**Crystals of three elements: formation energy and maximum zone-centre phonon frequency without LO shift**

Given: the formation energy and maximum zone-centre phonon frequency without LO shift of 14 crystals of three elements, as calculated with PBE+D3 in CP2K 2026.2. The mean atomic mass follows directly from the formula and is not a calculated value.

<table>
<tr><th>crystal</th><th>structure</th><th>formation energy (eV/atom)</th><th>mean atomic mass (u)</th><th>max. phonon at Γ, no LO shift (cm⁻¹)</th></tr>
<tr><td>Ga2AsP</td><td>R3m</td><td>-0.411</td><td>61</td><td>347.95</td></tr>
<tr><td>AlGaBi2</td><td>P3m1</td><td>0.065</td><td>129</td><td>280.88</td></tr>
<tr><td>GaAlAs2</td><td>P3m1</td><td>-0.409</td><td>62</td><td>353.58</td></tr>
<tr><td>GaAlSb2</td><td>P3m1</td><td>-0.150</td><td>85</td><td>312.87</td></tr>
<tr><td>GaIn2Sb3</td><td>Imm2</td><td>-0.134</td><td>111</td><td>224.30</td></tr>
<tr><td>Al3AsP2</td><td>P3m1</td><td>-0.616</td><td>36</td><td>437.39</td></tr>
<tr><td>GaAlP2</td><td>P3m1</td><td>-0.565</td><td>40</td><td>434.33</td></tr>
<tr><td>GaBP2</td><td>R3m</td><td>-0.203</td><td>36</td><td>726.05</td></tr>
<tr><td>CdHgI4</td><td>P-4m2</td><td>-0.718</td><td>137</td><td>163.98</td></tr>
<tr><td>GaAlN2</td><td>P3m1</td><td>-1.004</td><td>31</td><td>700.82</td></tr>
<tr><td>Ga2BiN3</td><td>Imm2</td><td>0.016</td><td>65</td><td>650.33</td></tr>
<tr><td>In2SbAs</td><td>P3m1</td><td>-0.159</td><td>107</td><td>201.30</td></tr>
<tr><td>Zn2HgSe3</td><td>Immm</td><td>-0.315</td><td>95</td><td>186.04</td></tr>
<tr><td>In2SbAs</td><td>R3m</td><td>-0.171</td><td>107</td><td>201.37</td></tr>
</table>

GaBP2 has the highest maximum zone-centre phonon frequency without LO shift in the table, 726.05 cm⁻¹. CdHgI4 has the lowest maximum zone-centre phonon frequency without LO shift, 163.98 cm⁻¹. Crystals with a higher mean atomic mass mostly have a lower maximum zone-centre phonon frequency without LO shift.

The tendency does not hold for AlGaBi2 against Zn2HgSe3. With a mean atomic mass of 129 u against 95 u, AlGaBi2 still has a maximum zone-centre phonon frequency without LO shift of 280.88 cm⁻¹, which is higher than the 186.04 cm⁻¹ of Zn2HgSe3. Compare Ga2BiN3 with Ga2AsP as well. The mean atomic mass of Ga2BiN3 is higher (65 u versus 61 u), while its maximum zone-centre phonon frequency without LO shift is higher (650.33 cm⁻¹ versus 347.95 cm⁻¹), which is another exception.